The table below lists the density, lattice parameter a and formation energy of 6 crystals of space group I422 that contain tin, which we calculate with PBEsol in SIESTA.

| crystal | density (g/cm³) | a (Å) | formation energy (eV/atom) |
|---|---|---|---|
| MnRuSn4 | 8.97 | 6.56 | -0.13 |
| SrCaPd8Sn4 | 8.80 | 8.02 | -0.67 |
| MnCoSn4 | 8.75 | 6.46 | -0.03 |
| MnFeSn4 | 8.63 | 6.51 | -0.02 |
| SrCaNi8Sn4 | 7.74 | 7.70 | -0.32 |
| SrCaCo8Sn4 | 7.58 | 7.85 | -0.07 |

The table shows a tendency for formation energy to fall where lattice parameter a rises. The tendency does not hold for MnFeSn4 and MnCoSn4. With 6.51 Å against 6.46 Å, MnFeSn4 has the larger lattice parameter a, yet its formation energy (-0.02 eV/atom) is higher than that of MnCoSn4 (-0.03 eV/atom). On average, the lattice parameter a comes to 7.86 Å for the 3 crystals that contain calcium and to 6.51 Å for the rest.

Keep in mind that the calculations do not tell us which of these crystals can be made. Some of them exist only on paper.